# Calculated formation energy and density for crystals that contain lithium

Calculated values of formation energy and density for 11 crystals that contain lithium follow. Method: PET-OMat-S, program: UPET.

```
crystal       structure  formation energy (eV/atom)  density (g/cm³)
LiMg14Ga           Amm2                     -0.0295              2.0
CaLiAlSb2          Pmmm                     -0.1128              3.1
Li5In4            P-3m1                     -0.2980              4.7
LiAlTe2            P3m1                     -0.5966              4.4
LiSbS2           P2_1/m                     -0.6607              3.7
Li2AsH2Cl          Pmm2                     -0.6698              2.1
LiMgN      half-Heusler                     -0.6897              2.4
LiGa2CuS4          Ama2                     -0.7540              3.6
LiGa2CuS4          Aem2                     -0.7665              3.6
Li6I3N             I4/m                     -0.9732              3.3
CsLi3S2           P-3m1                     -1.0388              1.8
```

The formation energy ranges from -1.0388 eV/atom for CsLi3S2 to -0.0295 eV/atom for LiMg14Ga. Density and formation energy look unrelated across these entries. For the remaining entries the mean formation energy is -0.4814 eV/atom, against -0.8050 eV/atom for the 4 that contain sulfur.